# Crystals of four elements: elastic constant C12, volume per atom and Young's modulus

This table shows the elastic constant C12, volume per atom and Young's modulus of 10 crystals of four elements. None of the values is measured: all were calculated in UPET with PET-OMat-S.

| crystal | structure | C12 (GPa) | volume per atom (Å³) | Young's modulus (GPa) |
|---|---|---|---|---|
| TaNb2CN2 | P3m1 | 168.38 | 11.26 | 472.03 |
| Ti2TaCrC2 | P6_3/mmc | 154.58 | 12.45 | 281.19 |
| Sc2Ga2InN5 | R3m | 139.08 | 11.13 | 210.69 |
| TiNbMn2O6 | R3 | 136.46 | 11.75 | 113.63 |
| NiPd2IrGe2 | P4/nmm | 133.44 | 15.02 | 89.59 |
| ZrHf2C2N | P3m1 | 123.42 | 12.43 | 406.70 |
| Ti2AlNi2P | R3m | 89.82 | 14.69 | 197.41 |
| Hf2SiGeSe2 | P-4m2 | 59.76 | 18.63 | 167.43 |
| Al6AsP2N3 | P31m | 55.70 | 15.56 | 146.09 |
| Li4NiHg2Sn | R3m | 35.68 | 16.83 | 51.53 |

The volume per atom and the elastic constant C12 tend to move in opposite directions: where the volume per atom is larger, the elastic constant C12 is mostly lower. Ti2TaCrC2 and TiNbMn2O6 are one example that goes against this tendency. Ti2TaCrC2 has the larger volume per atom (12.45 Å³ against 11.75 Å³), but its elastic constant C12 is higher: 154.58 GPa against 136.46 GPa. Of all the crystals listed, TaNb2CN2 has the highest elastic constant C12, at 168.38 GPa. The lowest elastic constant C12 belongs to Li4NiHg2Sn, at 35.68 GPa.